Listed here are defect formation energy and density of states near the Fermi level for 8 point defects in crystals that contain arsenic. The values were obtained from calculations with r2SCAN in VASP.

\begin{tabular}{lrrrr}
\hline
crystal & crystal structure & defect & defect formation energy (eV) & DOS within 0.4 eV of the Fermi level (states/eV per atom) \\
\hline
Ga4Sb2AsP & Cm & Ga-on-Sb antisite (site 1 of 2), cell of 32 atoms & 1.17 & 0.14 \\
CuAsS & Pnma & Cu-on-S antisite, cell of 24 atoms & 2.80 & 0.16 \\
CdPd5As & P4/mmm & Cd interstitial, cell of 29 atoms & 0.88 & 0.28 \\
In7Sb2As5 & Immm & As interstitial, cell of 29 atoms & 0.56 & 0.34 \\
Al3InSbAs2P & Amm2 & In-on-Al antisite (next to 2 As, 2 P and 2 Sb), cell of 32 atoms & 0.64 & 0.34 \\
ScMnAsO & P4/nmm & Sc interstitial, cell of 33 atoms & 1.16 & 0.46 \\
ZrPdAs & P-62m & As-on-Pd antisite, cell of 27 atoms & 1.49 & 0.47 \\
Ti4As3 & I-43d & Ti-on-As antisite, cell of 28 atoms & 5.33 & 0.76 \\
\hline
\end{tabular}

Of the listed crystals, the Ti-on-As antisite in Ti4As3 has the highest density of states near the Fermi level, at 0.76 states/eV per atom, and the Ga-on-Sb antisite in Ga4Sb2AsP the lowest, at 0.14 states/eV per atom. The density of states near the Fermi level and the defect formation energy do not appear to be related in any clear way here.

The defect energies refer to the pure elements as the source and sink of exchanged atoms. The defects are neutral.